The table gives density, minimum direct gap and mean nearest-neighbour distance for 8 crystals of space group R3, calculated with WC in SIESTA 5.4.2. The mean atomic mass is not a calculated result but follows from the formula.

```
crystal    mean atomic mass (u)  density (g/cm³)  minimum direct gap (eV)  mean nearest-neighbour distance (Å)
ZnCdSn2O6                    51            6.913                    1.093                                2.079
ZrHfCd2O6                    59            7.469                    2.590                                2.106
La5YO9                       62            6.564                    3.942                                2.362
Zn4CdGeO6                    45            5.968                    2.053                                1.964
KNaNb2O6                     34            4.511                    1.891                                2.073
HfTiCd2O6                    55            7.334                    2.370                                2.027
MgZn4CdO6                    41            5.511                    0.960                                1.983
Al3GaO6                      25            4.576                    4.609                                1.880
```

Al3GaO6 has the largest minimum direct gap in the table, 4.609 eV. The smallest belongs to MgZn4CdO6, with 0.960 eV. No clear link between mean atomic mass and minimum direct gap appears here.